### Crystals that contain arsenic and their computed effective electron mass, minimum direct gap and volume per atom

This table covers 7 crystals that contain arsenic. The columns give effective electron mass, minimum direct gap and volume per atom, calculated with r2SCAN using VASP.

```
crystal     structure  electron mass (mₑ)  minimum direct gap (eV)  volume per atom (Å³)
Ag3AsSe3          R3c                0.38                    1.439                 23.91
Sr3As2           Fdd2                0.23                    1.341                 36.95
GaIn5As3P3       P3m1                0.05                    0.373                 26.14
Ga5InAs6         P3m1                0.04                    0.447                 23.69
B5Sb3As2         Imm2                0.29                    0.912                 16.32
As2O3           P-3m1                0.32                    1.795                 11.57
AlGaIn3As5        R3m                0.04                    0.323                 26.17
```

The minimum direct gap and the effective electron mass tend to rise together. The tendency does not hold for Sr3As2 and B5Sb3As2. Sr3As2 has a larger minimum direct gap (1.341 eV vs. 0.912 eV). Its effective electron mass is nonetheless smaller (0.23 mₑ vs. 0.29 mₑ). The 3 crystals that contain indium have a mean minimum direct gap of 0.381 eV. The others average 1.372 eV. The minimum direct gap ranges from 0.323 eV for AlGaIn3As5 to 1.795 eV for As2O3.